The band gaps of crystals that contain yttrium

The following table contains the band gaps of 13 crystals that contain yttrium. These values were obtained by calculation with PBE, run in SIESTA. The crystal structures had been relaxed with PBEsol before these calculations were made. The mean atomic mass did not come from the calculations. It was obtained directly from the formula of each crystal.

```
crystal	band gap (eV)	mean atomic mass (u)
Y2MnCoPb2 (P-4m2)	0.0	118
LuYInNi2 (Amm2)	0.0	99
NaYPd10 (P6/mmm)	0.0	98
YSe (rock salt)	0.0	84
La4Y2O9 (R3)	4.0	58
YMnSi (P4/nmm)	0.0	57
YCoS3 (cubic perovskite)	0.0	49
YNbO4 (P4/nbm)	3.6	41
YAl2InN4 (R3m)	1.2	39
YAlGaN3 (C2/m)	1.9	38
LuY3Si6N8O6 (Cm)	2.8	34
Y2Sc4O9 (R3)	3.7	33
YAlO3 (R-3c)	5.1	33
```

The table showed a tendency for the mean atomic mass to be lower in crystals where the band gap was larger. One exception was La4Y2O9, whose band gap of 4.0 eV was larger than the 1.2 eV of YAl2InN4, while its mean atomic mass, 58 u, was higher than that of YAl2InN4, 39 u. A further exception was YNbO4: its band gap of 3.6 eV was larger than that of YAlGaN3 (1.9 eV), yet its mean atomic mass (41 u) was higher than the 38 u found for YAlGaN3. Splitting the table gave a mean band gap of 3.8 eV for the 5 crystals that contain oxygen and of 0.4 eV for the others.